### Minimum optical phonon frequency and density calculated for crystals that contain sulfur

The minimum optical phonon frequency and density of 11 crystals that contain sulfur are listed in the table below. All values were calculated at the PBEsol level with the unnamed code.

| crystal | min. optical phonon at Γ (cm⁻¹) | density (g/cm³) |
|---|---|---|
| CdHg2SeS2 (Cmc2_1) | 25.23 | 6.9 |
| TaAgS3 (R3c) | 51.66 | 6.5 |
| Cu3SbS4 (I-42m) | 75.53 | 4.8 |
| KLuS2 (R-3m) | 99.75 | 4.8 |
| In2S3 (C2/m) | -71.29 | 4.6 |
| NbCu3S4 (P-43m) | 90.72 | 4.3 |
| Ga2SiS (I-42d) | 78.78 | 3.9 |
| Mg2GeSnS6 (R3) | 89.32 | 3.6 |
| Mg3Zn3Se2S4 (P3m1) | 32.09 | 3.5 |
| Mg2CdSeS2 (Cmc2_1) | 49.53 | 3.5 |
| Mg2ZnCdS4 (P3m1) | 38.44 | 3.3 |

Among the crystals considered, CdHg2SeS2 has the highest density, at 6.9 g/cm³, while the lowest density, 3.3 g/cm³, is obtained for Mg2ZnCdS4. Within this set, the minimum optical phonon frequency and the density appear to be unrelated. When the crystals are grouped, the 4 that contain magnesium show a mean density of 3.5 g/cm³, while the remainder show 5.1 g/cm³. Negative entries in the phonon frequency table are to be read as imaginary frequencies. Where they occur, the structure is not stable in this form. These calculations do not reveal whether each of the crystals can be produced. Several of them have so far been described only on paper.